The table below lists the product of resistivity and mean free path, c-axis Drude plasma energy, formation energy and volume per atom of 14 crystals that contain carbon. All values were calculated with PBEsol in VASP.

```
crystal   structure  resistivity × mean free path (×10⁻¹⁶ Ω m²)  c-axis Drude plasma energy (eV)  formation energy (eV/atom)  volume per atom (Å³)
HfVWC2          R3m                                       15.39                              4.2                       -0.48                 11.80
Hf3CN           R3m                                       14.41                              2.8                       -1.26                 14.04
Ti2VC2N       P-3m1                                       13.58                              3.4                       -1.17                  9.30
Zr2Mo2CN      I-4m2                                       13.29                              2.5                       -0.56                 14.10
NbAlCN         P3m1                                       12.93                              2.7                       -0.49                 12.40
HfTi2C2N       I4mm                                       12.44                              5.3                       -1.26                 10.56
Ta2Mo2CN      I-4m2                                       12.20                              4.4                       -0.52                 12.58
ZrVC2          R-3m                                       11.29                              5.1                       -0.63                 10.65
ZrNbC2         R-3m                                       10.81                              5.9                       -0.81                 11.79
HfTi2CN2       P3m1                                        9.19                              5.5                       -1.62                 10.26
HfTa2C3      I4/mmm                                        9.13                              7.0                       -0.80                 11.32
TaC       rock salt                                        6.97                              8.3                       -0.67                 10.97
HfTa2CN2       P3m1                                        6.69                              7.8                       -1.19                 10.97
TiTa2CN2      P-3m1                                        6.07                              8.3                       -1.25                 10.30
```

- We can split the table into two groups. The 5 crystals that contain tantalum have an average c-axis Drude plasma energy of 7.2 eV, and the other crystals average 4.2 eV.
- Comparing any two crystals in the table, the one with the larger product of resistivity and mean free path will usually have the lower c-axis Drude plasma energy. This is a general pattern rather than a rule without exceptions.
- We can see an exception when we compare HfVWC2 with Zr2Mo2CN. HfVWC2 has the larger product of resistivity and mean free path (15.39 ×10⁻¹⁶ Ω m² against 13.29 ×10⁻¹⁶ Ω m²), and yet its c-axis Drude plasma energy of 4.2 eV is higher than the 2.5 eV of Zr2Mo2CN.

Calculations of this kind do not tell us whether all of these crystals can actually be made. Some of them exist only on paper.